Computed band gaps of crystals of space group Pmm2 that contain oxygen

For 6 crystals of space group Pmm2 that contain oxygen, band gaps were computed with vdW-DF-cx, using SIESTA, and are collected below. Structures were relaxed beforehand with PBEsol. The column for mean atomic mass is fixed by each formula and was not calculated.

```
crystal	mean atomic mass (u)	band gap (eV)
Ba2SrHf3O9	69	3.6
KLaHf2O6	63	3.5
BaHf2PbO6	80	3.5
Ba2SrZr3O9	52	3.2
SrMgZrHfO6	48	2.9
KLaTi2O6	37	1.9
```

There is a general tendency for a larger band gap to come with a higher mean atomic mass. An exception is Ba2SrHf3O9 against BaHf2PbO6. Its band gap is larger (3.6 eV against 3.5 eV), yet its mean atomic mass is lower (69 u against 80 u). Among the 3 crystals that contain barium, the mean band gap comes to 3.4 eV, while the others have a mean of 2.8 eV.